Computed density, mean nearest-neighbour distance and maximum atomic spin moment of crystals that contain silicon

For 14 crystals that contain silicon the density, mean nearest-neighbour distance and maximum atomic spin moment were computed with PBE, using VASP 6.6.1, and the results are listed below.

| crystal | density (g/cm³) | mean nearest-neighbour distance (Å) | max. spin moment of an atom (μB) |
|---|---|---|---|
| Nb4FeSi (P4/mcc) | 7.82 | 2.5724 | 0.0 |
| Ti3Co3Si2Ge (P-6) | 6.26 | 2.4210 | 0.1 |
| Hf2CoPt3Si4 (C222) | 11.99 | 2.4455 | 0.7 |
| TiNbCoSi2 (I-4m2) | 5.82 | 2.4532 | 0.9 |
| VCo2NiSi2 (Pmc2_1) | 6.65 | 2.3021 | 0.9 |
| Mn2FeSiC (P4/mmm) | 6.57 | 2.0205 | 1.1 |
| VFeNiSi (I-4m2) | 6.99 | 2.4636 | 1.2 |
| CrSi (CsCl type) | 5.54 | 2.4982 | 1.2 |
| CoCu2SiS4 (I-42m) | 3.99 | 2.2197 | 2.1 |
| CrRu2Si (Heusler) | 9.08 | 2.5596 | 2.1 |
| VMnFe2Co2Si2 (P-4m2) | 7.30 | 2.4231 | 2.8 |
| MnCoSi (Pnma) | 6.59 | 2.3422 | 2.9 |
| NdNiAuSi3 (P-6m2) | 7.91 | 2.6000 | 3.1 |
| MnCu2SiS4 (Pmn2_1) | 3.76 | 2.2241 | 4.2 |

Of all the entries, MnCu2SiS4 comes out with the largest maximum atomic spin moment (4.2 μB) and Nb4FeSi with the smallest (0.0 μB). The maximum atomic spin moment does not say much about the density here. The two do not follow any clear pattern. Splitting the table helps here: the 4 crystals that contain manganese average 2.8 μB in maximum atomic spin moment, the others 1.2 μB.

These calculations do not show which of the crystals can be made in practice, and some are known only on paper.